Below are 10 crystals that contain cadmium. For each, the table gives Poisson's ratio and elastic constant C13, calculated with PET-OMAD-S in UPET 0.3.1.

```
crystal,Poisson's ratio,C13 (GPa)
Hf2CdAg (P4mm),0.31,83
Zn2CdSe2S (I-4m2),0.33,52
CdPtTeSe (P4/mmm),0.37,46
Li2CdAg (F-43m),0.38,46
CdHg3TeS3 (P3m1),0.39,38
MgCd2Se3 (P3m1),0.37,36
Cd4TeSe2S (P3m1),0.36,34
TiCdBi2 (R3m),0.42,34
NaCdSb (P4/nmm),0.31,17
NaCdP (P6_3mc),0.25,3
```

The highest Poisson's ratio belongs to TiCdBi2 (0.42). The lowest Poisson's ratio belongs to NaCdP (0.25). In this table, Poisson's ratio and elastic constant C13 show no clear relation. Not all of these crystals may be possible to make. The calculations do not settle this, and some exist only on paper.